The values in the following table, the densities of states near the Fermi level of 8 crystals of two elements, were obtained from PBEsol calculations in Elk. The geometries were taken from an earlier relaxation with PBE, a method different from the one used here. Unlike the other columns, the mean atomic mass is not calculated but taken from the chemical formula.

| crystal | DOS within 0.2 eV of the Fermi level (states/eV per atom) | mean atomic mass (u) |
|---|---|---|
| HfB2 (P6/mmm) | 0.1 | 66.70 |
| TiC (P6_3/mmc) | 0.1 | 29.94 |
| LuH2 (fluorite) | 0.2 | 59.00 |
| Ga3Ni2 (P-3m1) | 0.3 | 65.31 |
| InAu (P3m1) | 0.4 | 155.89 |
| TaSi (Cmmm) | 0.4 | 104.52 |
| AlIn (P4/mmm) | 0.4 | 70.90 |
| NbW (CsCl type) | 0.6 | 138.37 |

On the whole, the density of states near the Fermi level is higher where the mean atomic mass is higher, although the rule is not strict. One exception is HfB2, which has a higher mean atomic mass than LuH2 (66.70 u against 59.00 u) but a lower density of states near the Fermi level (0.1 states/eV per atom against 0.2 states/eV per atom).